## Calculated maximum shift of a host atom and gap between filled and empty levels of point defects in crystals that contain zinc

Using VASP 6.6.1 with PBEsol, we computed the maximum shift of a host atom and gap between filled and empty levels of 12 point defects in crystals that contain zinc, and the table reports the results.

```
crystal	crystal structure	defect	max. shift of a host atom (Å)	gap between filled and empty levels (eV)
MgZn3S4	P3m1	S vacancy (site 3 of 4), +1% biaxial strain in the (0001) plane, cell of 31 atoms	0.87	1.879
MgZnCdO3	P3m1	Zn-on-Mg antisite (site 1 of 2), cell of 36 atoms	0.03	0.168
K4ZnP2	R-3m	Zn-on-P antisite, cell of 28 atoms	0.24	0.000
ZnCd2HgS4	P3m1	Hg-on-Cd antisite (site 2 of 2), cell of 32 atoms	0.04	0.444
ZnO	zinc blende	Li interstitial, cell of 33 atoms	0.14	0.000
ZnS	R3m	Zn vacancy (site 1 of 4), cell of 31 atoms	0.13	0.000
Zn4SiGeO8	I-4	Si interstitial, cell of 29 atoms	1.50	2.114
ZnHgSeS	P3m1	Se-on-S antisite, cell of 36 atoms	0.09	0.000
Mg2ZnCdO4	P3m1	Mg vacancy (site 2 of 2), cell of 31 atoms	0.27	0.000
MgZn5O6	P3m1	Mg-on-Zn antisite (site 5 of 5), cell of 36 atoms	0.02	1.023
NaZnP	P4/nmm	P vacancy, cell of 23 atoms	0.11	0.000
Mg6ZnO7	C2/m	Zn-on-Mg antisite (site 2 of 3), cell of 42 atoms	0.03	3.448
```

Within this table, the maximum shift of a host atom and the gap between filled and empty levels show no clear relation. Of all entries, the Si interstitial in Zn4SiGeO8 shows the largest maximum shift of a host atom and the Mg-on-Zn antisite in MgZn5O6 the smallest, at 1.50 Å and 0.02 Å respectively.